## Mean nearest-neighbour distance and formation energy across crystals that contain tin, as calculated

The mean nearest-neighbour distance and formation energy shown for these 14 crystals that contain tin are calculated values, obtained with SCAN in GPAW 26.7.0.

| crystal | structure | mean nearest-neighbour distance (Å) | formation energy (eV/atom) |
|---|---|---|---|
| SnC | zinc blende | 2.182 | 0.78 |
| Fe6SiGeSn | P-6 | 2.392 | −0.06 |
| Fe6SiSn2 | P-62m | 2.400 | 0.05 |
| Si6GeSn | P-42m | 2.402 | 0.09 |
| Si3Sn | P-4m2 | 2.434 | 0.14 |
| Si6SnPb | P-42m | 2.441 | 0.20 |
| TiNiSn | half-Heusler | 2.544 | −0.68 |
| HfNiSn | half-Heusler | 2.613 | −0.77 |
| Nb6IrSn | Pm-3 | 2.613 | −0.37 |
| MgCuSn | half-Heusler | 2.661 | −0.26 |
| MgSn2SeS2 | I4/mmm | 2.667 | −0.74 |
| LiMgSn | half-Heusler | 2.761 | −0.12 |
| LaSn3 | Cu3Au type | 3.383 | −0.63 |
| LaSnPb2 | P4/mmm | 3.445 | −0.63 |

As a rule, though not without exceptions, the mean nearest-neighbour distance is smaller where the formation energy is higher. The rule does not hold for every pair. LiMgSn has a higher formation energy than TiNiSn (−0.12 eV/atom against −0.68 eV/atom), yet a larger mean nearest-neighbour distance (2.761 Å against 2.544 Å). Across the table, mean nearest-neighbour distances run from 2.182 Å for SnC to 3.445 Å for LaSnPb2.